I ran PBE calculations in GPAW with local orbitals on 8 crystals that contain selenium, and the table below collects their band gap and effective hole mass.

| crystal | band gap (eV) | hole mass (mₑ) |
|---|---|---|
| In2Sb2Te5Se (Cm) | 0.3 | 0.42 |
| Zn2Cd2Te3Se (Pmm2) | 0.6 | 0.16 |
| Ca2GaCuSe4 (I-42m) | 0.8 | 3.61 |
| MgZn5Cd2Se8 (P3m1) | 0.9 | 0.36 |
| MgZnCd2Te3Se (Pm) | 0.9 | 0.22 |
| MgMnSe2 (Cm) | 0.9 | 0.41 |
| Zn2SeS (P-4m2) | 1.5 | 0.30 |
| Mg4Te3Se (P3m1) | 1.8 | 0.49 |

Across this table, knowing the band gap says little about the effective hole mass. I find the largest band gap for Mg4Te3Se (1.8 eV) and the smallest for In2Sb2Te5Se (0.3 eV).